I ran MACE-MPA-0+D3(BJ) calculations in MACE for 8 zinc vacancies in crystals that contain tellurium. The table gives their outward shift of the neighbours, maximum shift of a host atom and defect formation energy.

```
crystal      crystal structure                                      defect  mean outward shift of neighbours (Å)  max. shift of a host atom (Å)  defect formation energy (eV)
Mg2Zn3CdTe6               P3m1  Zn vacancy (site 1 of 3), cell of 35 atoms                                -0.090                            0.1                           2.2
Zn6Te2Se3S                P3m1  Zn vacancy (site 5 of 6), cell of 35 atoms                                 0.025                            0.2                           2.6
Mg2ZnCdTe4                  P1  Zn vacancy (site 1 of 2), cell of 31 atoms                                -0.129                            0.2                           1.8
MgZn2Te3                  P3m1  Zn vacancy (site 1 of 2), cell of 23 atoms                                -0.176                            0.2                           2.0
Zn3HgTe2Se2               Pmm2  Zn vacancy (site 3 of 3), cell of 31 atoms                                -0.170                            0.2                           1.6
MgZn3Te4                 I-42m  Zn vacancy (site 2 of 2), cell of 31 atoms                                -0.229                            0.2                           1.8
Zn5Te3S2                   R3m  Zn vacancy (site 2 of 5), cell of 29 atoms                                -0.256                            0.3                           1.6
ZnCd3Te2Se2               Cmm2                Zn vacancy, cell of 31 atoms                                -0.163                            0.3                           1.5
```

Crystals with a higher defect formation energy mostly have a smaller maximum shift of a host atom. It is a tendency, not a strict rule. The Zn vacancy in Zn6Te2Se3S is one case that doesn't fit. Its defect formation energy of 2.6 eV is higher than the 2.2 eV of the Zn vacancy in Mg2Zn3CdTe6. Its maximum shift of a host atom of 0.2 Å is larger than the 0.1 Å of the Zn vacancy in Mg2Zn3CdTe6.